# Computed minimum direct gaps of crystals that contain lead

For 14 crystals that contain lead, the table gives the minimum direct gaps. The values come from calculations with revTPSS, carried out in VASP. The structures used here come from an earlier relaxation with PBEsol. No calculation enters the mean atomic mass. It is derived from the formula of each crystal.

| crystal | mean atomic mass (u) | minimum direct gap (eV) |
|---|---|---|
| HfAl2PbO6 (I-42m) | 53.56 | 3.3 |
| CaZr3Pb2O9 (P4mm) | 58.14 | 3.2 |
| BaPbC2S2N2Cl2 (Pm) | 53.16 | 3.2 |
| PbBr2 (rutile) | 122.34 | 2.8 |
| ZrTiPb2O6 (P4mm) | 64.95 | 2.8 |
| SrTiSnPbO6 (P4mm) | 55.74 | 2.7 |
| ScPb2SbO6 (Fm-3m) | 67.71 | 2.7 |
| ScTaPb2O6 (Pmm2) | 73.63 | 2.6 |
| CsPbI2Cl (Pmmm) | 125.87 | 2.5 |
| Sn2Pb4P2O13 (Imm2) | 63.63 | 1.5 |
| Cd3PbSe4 (R3m) | 107.54 | 1.3 |
| TlPbI3 (cubic perovskite) | 158.46 | 1.2 |
| Cd3PbTe4 (R3m) | 131.85 | 1.2 |
| SnPbTe2 (P4/nmm) | 145.28 | 0.3 |

Of all crystals in the table, HfAl2PbO6 has the largest minimum direct gap, at 3.3 eV. The smallest minimum direct gap belongs to SnPbTe2, at 0.3 eV. As a rule, a higher mean atomic mass goes with a smaller minimum direct gap, though the rule need not hold for every pair. The tendency does not hold for PbBr2 and Sn2Pb4P2O13. Although the mean atomic mass is higher for PbBr2, at 122.34 u compared with 63.63 u, its minimum direct gap of 2.8 eV is larger than the 1.5 eV of Sn2Pb4P2O13.